The density and mean nearest-neighbour distance of 18 crystals that contain palladium were computed at the RPBE level with GPAW. The table below collects the results. The mean atomic mass followed from the formula and was not part of the calculated results.

```
crystal     structure  mean atomic mass (u)  density (g/cm³)  mean nearest-neighbour distance (Å)
LaPd3      Cu3Au type                114.54              9.7                                3.025
Pd3Sn      Cu3Au type                109.49             10.8                                2.880
ScPd3      Cu3Au type                 91.05              9.2                                2.858
AuPd3      Cu3Au type                129.06             13.0                                2.856
AgPd2Sn         F-43m                109.86             10.2                                2.849
AuPd3SnBi        P3m1                140.65             12.0                                2.836
BaPd2As2       I4/mmm                100.00              7.3                                2.799
VPd3       Cu3Au type                 92.55             10.1                                2.780
InAuPd3Sn        P3m1                124.96             11.5                                2.774
SrPd2As2       I4/mmm                 90.06              7.1                                2.766
PdIr          WC type                149.32             16.4                                2.756
LaPd2As2       I4/mmm                100.32              8.1                                2.731
CaPd2As2       I4/mmm                 80.55              6.7                                2.709
LaPd2Si2       I4/mmm                 81.58              7.1                                2.643
PdRuGe2        Pmn2_1                 88.19              9.2                                2.506
NiPdSi2          P4mm                 55.32              6.8                                2.398
Na2PdH4        I4/mmm                 22.35              2.6                                1.918
NaAgPdH4        I-4m2                 34.47              4.6                                1.887
```

The highest density was found for PdIr, at 16.4 g/cm³. The lowest density belonged to Na2PdH4, at 2.6 g/cm³. A higher mean atomic mass generally went together with a higher density. BaPd2As2 was an exception when compared with PdRuGe2. Its mean atomic mass was higher, 100.00 u against 88.19 u, and yet its density was lower, 7.3 g/cm³ against 9.2 g/cm³. The lower density of BaPd2As2 compared with PdRuGe2, despite its heavier atoms, came from its larger volume per atom: 22.63 Å³ against 15.94 Å³.